Point defects in crystals that contain zinc: maximum gap near the Fermi level, change in volume per atom and substitution energy

For 8 point defects in crystals that contain zinc we give the maximum gap near the Fermi level, change in volume per atom and substitution energy. All values were computed with PBEsol using VASP.

| crystal | crystal structure | defect | max. gap near the Fermi level (eV) | change in volume (%) | substitution energy (eV) |
|---|---|---|---|---|---|
| ScZnAlO4 | R3m | Sn-doped, cell of 28 atoms | 2.00 | 4.63 | 5.63 |
| Zn2SiO4 | I-42d | Sn-doped, cell of 28 atoms | 2.05 | 4.21 | 4.63 |
| Mg7ZnO8 | P2/m | F-doped, cell of 32 atoms | 3.20 | 3.23 | 2.24 |
| Mg4ZnO5 | Immm | Cd-doped, cell of 50 atoms | 2.97 | 1.66 | 1.37 |
| Zn2TeSe | P3m1 | I-doped, cell of 36 atoms | 0.58 | 1.49 | 0.79 |
| Zn5HgSe3S3 | P3m1 | Al-doped, cell of 36 atoms | 0.56 | 1.28 | 0.72 |
| Zn3CdSeS3 | R3m | Sb-doped, cell of 32 atoms | 1.11 | 1.28 | 2.69 |
| ZnCd4Te5 | R3m | Br-doped, cell of 30 atoms | 0.43 | 0.50 | 0.34 |

On the whole, the change in volume per atom is larger where the maximum gap near the Fermi level is larger. The tendency does not hold for F-doped Mg7ZnO8 and Sn-doped ScZnAlO4. Although F-doped Mg7ZnO8 has the larger maximum gap near the Fermi level of the two (3.20 eV, 2.00 eV), its change in volume per atom of 3.23 % is smaller than the 4.63 % of Sn-doped ScZnAlO4. The largest maximum gap near the Fermi level belongs to F-doped Mg7ZnO8 (3.20 eV) and the smallest to Br-doped ZnCd4Te5 (0.43 eV). For the 4 crystals that contain oxygen, the mean maximum gap near the Fermi level is 2.56 eV. The remaining crystals give 0.67 eV. We treat the defects as neutral. Their energies refer to exchange of atoms with the pure elements.